## Crystals of two elements: calculated Young's modulus, density and transverse speed of sound

We report the Young's modulus, density and transverse speed of sound of 11 crystals of two elements. All values were obtained from PET-MAD-S 1.6 calculations performed with UPET 0.3.1.

```
crystal,structure,Young's modulus (GPa),density (g/cm³),transverse speed of sound (km/s)
AuPd3,Cu3Au type,105.66,13.7,1.7
PtPb4,Ccce,36.01,12.1,1.1
PbSe,rock salt,56.88,8.0,1.7
Zr5As4,P6_3/mcm,157.94,7.3,2.9
RuAs4,P2_1/c,182.82,7.0,3.2
Ge3Sn,P-4m2,73.24,5.4,2.3
SnF2,fluorite,59.67,5.3,2.0
SiGe7,P-43m,98.63,4.9,2.8
TiC,rock salt,430.15,4.8,6.1
TcO3,ReO3 type,321.76,4.7,5.2
TiO2,P3_221,42.51,2.2,2.6
```

Among the crystals considered, TiC has the highest Young's modulus (430.15 GPa), while PtPb4 has the lowest (36.01 GPa). Crystals with a higher Young's modulus tend to have a higher transverse speed of sound. This tendency is not without exceptions. Although AuPd3 has the higher Young's modulus (105.66 GPa against 42.51 GPa for TiO2), its transverse speed of sound of 1.7 km/s is lower than that of TiO2, 2.6 km/s.